Computed values: density and volume per atom of crystals that contain strontium

This table holds calculated density and volume per atom for 10 crystals that contain strontium. The method was revPBE, run in SIESTA 5.4.2. Mean atomic mass comes from the chemical formula alone. No calculation was needed for it.

```
crystal             structure  mean atomic mass (u)  density (g/cm³)  volume per atom (Å³)
SrCaTi2O6                Amm2                  31.9             4.32                12.290
SrTiO3               P6_3/mmc                  36.7             4.72                12.908
Sr2ZrRuO6                I4/m                  46.4             5.67                13.582
SrNbO3       cubic perovskite                  45.7             5.55                13.682
Sr2HfTiN4                C2/m                  57.2             6.78                14.001
Sr3Hf2SnO9              P-3m1                  58.8             6.75                14.476
Sr2ZnPdSi6                 Cm                  51.6             4.36                19.618
Ba3Sr3Sn2S2             P-4m2                  97.6             3.99                40.586
BaSr3                   Fm-3m                 100.0             3.05                54.533
BaSr                CsCl type                 112.5             3.34                55.925
```

BaSr has the largest volume per atom in the table, at 55.925 Å³. SrCaTi2O6 has the smallest volume per atom, at 12.290 Å³. On the whole, a crystal with a larger volume per atom also has a higher mean atomic mass. This is a tendency, not a law. Compare SrNbO3 and Sr2ZrRuO6. SrNbO3 has the larger volume per atom, 13.682 Å³ against 13.582 Å³. But its mean atomic mass, 45.7 u, is lower than the 46.4 u of Sr2ZrRuO6. 3 crystals in the table contain barium. Their mean volume per atom is 50.348 Å³. The rest average 14.365 Å³.

These results say nothing about whether each crystal can actually be made. Some of them exist only on paper.